### Minimum direct gap and ionisation energy across films that contain aluminium

This table covers 7 films that contain aluminium. Their minimum direct gap and ionisation energy were calculated in GPAW at the r2SCAN level.

\begin{tabular}{lrrrr}
\hline
crystal & crystal structure & film & minimum direct gap (eV) & ionisation energy (eV) \\
\hline
AlIn2SbAs2(11-20) & P3m1 & 4.3 Å & 1.92 & 5.4 \\
GaAlSb2(010) & Pmc2\_1 & 15.0 Å & 0.99 & 4.8 \\
Al2InAs3(11-20) & P3m1 & 4.1 Å & 2.33 & 5.8 \\
Al2In3As3P2(010) & Cm & 8.3 Å & 1.82 & 5.5 \\
Al2InSb3(100) & I-4m2 & 6.7 Å & 0.80 & 5.0 \\
Al2GaSb3(11-20) & P3m1 & 8.7 Å & 1.41 & 5.0 \\
Al2InBi2As(010) & Cm & 6.7 Å & 0.70 & 4.7 \\
\hline
\end{tabular}

In this set, the ionisation energy is highest for Al2InAs3(11-20) (5.8 eV) and lowest for Al2InBi2As(010) (4.7 eV). Broadly, a larger minimum direct gap goes with a higher ionisation energy in this set. AlIn2SbAs2(11-20) runs against this trend: its minimum direct gap is larger than that of Al2In3As3P2(010) (1.92 eV against 1.82 eV), yet its ionisation energy, at 5.4 eV, is lower than the 5.5 eV of Al2In3As3P2(010). For the 4 crystals that contain arsenic, the mean ionisation energy is 5.3 eV, compared with 4.9 eV for all other entries.